## Results for indium vacancies: defect formation energy, maximum gap near the Fermi level and maximum shift of a host atom

For this sheet I ran PBEsol calculations in the unnamed code on 10 indium vacancies. The table gives the resulting defect formation energy, maximum gap near the Fermi level and maximum shift of a host atom.

| crystal | crystal structure | defect | defect formation energy (eV) | max. gap near the Fermi level (eV) | max. shift of a host atom (Å) |
|---|---|---|---|---|---|
| GaInO3 | Cm | In vacancy (4-fold site), cell of 29 atoms | 7.9 | 1.1 | 0.28 |
| Sc3InN4 | R-3m | In vacancy, cell of 31 atoms | 4.9 | 0.9 | 0.10 |
| Al2GaInN4 | P-42m | In vacancy, cell of 63 atoms | 6.0 | 1.1 | 0.05 |
| Sc3Al3GaIn4BN12 | P3 | In vacancy (site 3 of 4), cell of 23 atoms | 6.2 | 0.6 | 0.12 |
| In4AsP3 | P3m1 | In vacancy (site 4 of 4), cell of 31 atoms | 3.8 | 0.3 | 0.46 |
| Sc2AlIn2N5 | R3m | In vacancy (site 2 of 2), cell of 39 atoms | 4.5 | 1.9 | 0.14 |
| InCl | Cmcm | In vacancy, cell of 23 atoms | 0.7 | 1.1 | 0.19 |
| GaIn3P4 | Cm | In vacancy (site 2 of 3), cell of 31 atoms | 4.1 | 0.6 | 0.44 |
| AlGaInP3 | C2 | In vacancy (site 2 of 2), cell of 35 atoms | 3.2 | 1.3 | 0.79 |
| AlGa2InAs4 | P-4m2 | In vacancy, cell of 63 atoms | 2.7 | 0.4 | 0.43 |

In this table the In vacancy in Sc2AlIn2N5 has the largest maximum gap near the Fermi level, 1.9 eV, and the In vacancy in In4AsP3 the smallest, 0.3 eV. No clear tendency links the maximum shift of a host atom to the maximum gap near the Fermi level among these crystals.

All defects here are neutral. Their energies refer to atoms exchanged with the pure elements.